For this table we calculated the longitudinal speed of sound, lattice parameter a, elastic constant C44 and Poisson's ratio of 17 crystals of space group P6_3/mmc that contain carbon, using PET-MAD-S 1.6 as implemented in UPET 0.3.1.

| crystal | longitudinal speed of sound (km/s) | a (Å) | C44 (GPa) | Poisson's ratio |
|---|---|---|---|---|
| LaAl3C3 | 8.04 | 3.4824 | 116.92 | 0.178 |
| LuAl3C3 | 7.66 | 3.3808 | 151.06 | 0.144 |
| ScAl3C3 | 10.01 | 3.3481 | 146.52 | 0.162 |
| Zr4SiC3 | 7.20 | 3.3389 | 130.96 | 0.243 |
| Ta2CS | 5.15 | 3.3161 | 118.36 | 0.275 |
| Hf4SiC3 | 5.49 | 3.2845 | 143.18 | 0.228 |
| Zr2RuC | 6.10 | 3.2811 | 63.45 | 0.285 |
| Nb3Al3C5 | 8.33 | 3.2766 | 160.54 | 0.233 |
| Ta3Al3C5 | 6.53 | 3.2697 | 175.78 | 0.222 |
| Ti2Al3C4 | 9.77 | 3.2409 | 160.38 | 0.174 |
| Ta4SiC3 | 5.24 | 3.1474 | 175.26 | 0.283 |
| TiNb2AlC2 | 7.80 | 3.1017 | 161.97 | 0.206 |
| Ti4SiC3 | 9.01 | 3.0776 | 157.95 | 0.214 |
| AlW3C2 | 5.49 | 3.0487 | 137.86 | 0.286 |
| TiAlMo2C2 | 7.05 | 2.9912 | 129.04 | 0.257 |
| V4SiC3 | 8.69 | 2.9208 | 162.26 | 0.220 |
| C | 17.32 | 2.5085 | 438.51 | 0.064 |

On the whole, longitudinal speed of sound and Poisson's ratio move in opposite directions here: a higher longitudinal speed of sound usually comes with a lower Poisson's ratio. An example that goes the other way: the longitudinal speed of sound of Ti4SiC3 (9.01 km/s) is higher than that of LuAl3C3 (7.66 km/s), and still Ti4SiC3 has a higher Poisson's ratio, 0.214 compared with 0.144. TiAlMo2C2 and Hf4SiC3 form another exception. The longitudinal speed of sound of TiAlMo2C2 is 7.05 km/s and that of Hf4SiC3 is 5.49 km/s, so TiAlMo2C2 has the higher longitudinal speed of sound of the two. Its Poisson's ratio, however, is higher: 0.257 for TiAlMo2C2 against 0.228 for Hf4SiC3.